**Computed distance to the site's neighbours, density of states near the Fermi level and change in volume per atom of aluminium-doped crystals**

Using r2SCAN in VASP, we computed the distance to the site's neighbours, density of states near the Fermi level and change in volume per atom of 10 aluminium-doped crystals. The table summarizes these results.

| crystal | crystal structure | defect | mean distance to neighbours (Å) | DOS within 0.4 eV of the Fermi level (states/eV per atom) | change in volume (%) |
|---|---|---|---|---|---|
| Ba3LiN | P6_3/mmc | Al-doped, cell of 30 atoms | 4.0844 | 0.72 | -3.179 |
| ScZr2InN4 | R3m | Al-doped, cell of 32 atoms | 2.1783 | 0.19 | -2.072 |
| Ni3Sn | P6_3/mmc | Al-doped, cell of 24 atoms | 2.5589 | 0.73 | -2.025 |
| Nb3Pb | Pm-3n | Al-doped, cell of 32 atoms | 2.8797 | 1.09 | -1.023 |
| CaHg | CsCl type | Al-doped, cell of 32 atoms | 3.2647 | 0.56 | -0.062 |
| Ir2Si3 | P-3m1 | Al-doped, cell of 30 atoms | 2.5480 | 0.17 | 0.151 |
| Si3GeC2 | Cm | Al-doped, cell of 24 atoms | 1.9974 | 0.09 | 0.583 |
| Ti2TaNbSi4 | Pmmm | Al-doped, cell of 32 atoms | 2.7729 | 0.47 | 0.591 |
| Si7Ge | R-3m | Al-doped, cell of 32 atoms | 2.5538 | 0.45 | 0.847 |
| WSiC2 | P6_3mc | Al-doped, cell of 32 atoms | 2.0246 | 0.36 | 1.016 |

Among these crystals, the distance to the site's neighbours is largest for Al-doped Ba3LiN (4.0844 Å). It is smallest for Al-doped Si3GeC2 (1.9974 Å). We observe a positive trend between the distance to the site's neighbours and the density of states near the Fermi level. Exceptions may occur. Al-doped Ba3LiN and Al-doped Nb3Pb form an exception. Al-doped Ba3LiN leads in distance to the site's neighbours, with 4.0844 Å against 2.8797 Å. Its density of states near the Fermi level is lower nonetheless, with 0.72 states/eV per atom against 1.09 states/eV per atom. The comparison of Al-doped CaHg with Al-doped Ni3Sn gives another counterexample. For Al-doped CaHg, the distance to the site's neighbours is 3.2647 Å, and for Al-doped Ni3Sn, it is 2.5589 Å. Despite the larger distance to the site's neighbours, Al-doped CaHg has a density of states near the Fermi level of 0.56 states/eV per atom, which is lower than the 0.73 states/eV per atom of Al-doped Ni3Sn. Averaged over the 5 crystals that contain silicon, the distance to the site's neighbours is 2.3793 Å. The other crystals give a mean of 2.9932 Å.